## Computed minimum direct gap and electron affinity for films with (110) faces that contain hydrogen

For 8 films with (110) faces that contain hydrogen, the minimum direct gap and electron affinity were calculated with PBE in VASP 6.6.1 and are given below.

| crystal | crystal structure | film | minimum direct gap (eV) | electron affinity (eV) |
|---|---|---|---|---|
| KNa2TlH4(110) | – | 10 Å, Tl at the surface | 2.04 | 1.7 |
| CsH(110) | CsCl type | 16.3 Å | 2.70 | 0.8 |
| KBH4(110) | F-43m | 7.1 Å | 5.00 | 1.3 |
| LiCuH2(110) | I-42d | 9.0 Å | 2.00 | 2.6 |
| LiH(110) | rock salt | 4.2 Å | 2.90 | 1.4 |
| Sn2H(110) | – | 9 Å, H-capped, H at the surface | 0.32 | 4.3 |
| LaH3(110) | Fm-3m | 9.8 Å | 0.74 | 1.7 |
| SrCa2H2F4(110) | – | 10 Å, H at the surface | 4.52 | 1.3 |

- KBH4(110) marks the upper end of the minimum direct gap range with 5.00 eV, and Sn2H(110) the lower end with 0.32 eV.
- A larger electron affinity mostly goes with a smaller minimum direct gap.
- Compare KBH4(110) and CsH(110): electron affinity 1.3 eV and 0.8 eV, minimum direct gap 5.00 eV and 2.70 eV. Despite the larger electron affinity, KBH4(110) has the larger minimum direct gap.